The formation energy, density of states near the Fermi level and Fermi velocity of 10 crystals of space group P-6m2 were calculated with PBEsol, using Quantum ESPRESSO, and are collected in the table.

| crystal | formation energy (eV/atom) | DOS within 0.2 eV of the Fermi level (states/eV per atom) | mean Fermi velocity (×10⁵ m/s) |
|---|---|---|---|
| NiPtRu2 | 0.1609 | 1.24 | 3.11 |
| LaGaHg | -0.6086 | 0.75 | 4.15 |
| V2TeSe | -0.2843 | 0.73 | 1.83 |
| CuRu3 | 0.1207 | 0.72 | 5.10 |
| Ni2AuSn | 0.0085 | 0.54 | 4.56 |
| Co2PBr | -0.2255 | 0.51 | 2.11 |
| CaMgSi | -0.2610 | 0.49 | 5.84 |
| Al3Ni | -0.1848 | 0.41 | 5.97 |
| ZnSiN2 | -0.1094 | 0.27 | 5.26 |
| MgBC | -0.0107 | 0.17 | 11.38 |

The data show a tendency for the density of states near the Fermi level to be lower in crystals whose Fermi velocity is higher. NiPtRu2 and V2TeSe depart from this tendency. NiPtRu2 has the higher Fermi velocity (3.11 ×10⁵ m/s against 1.83 ×10⁵ m/s), yet its density of states near the Fermi level (1.24 states/eV per atom) is higher than that of V2TeSe (0.73 states/eV per atom).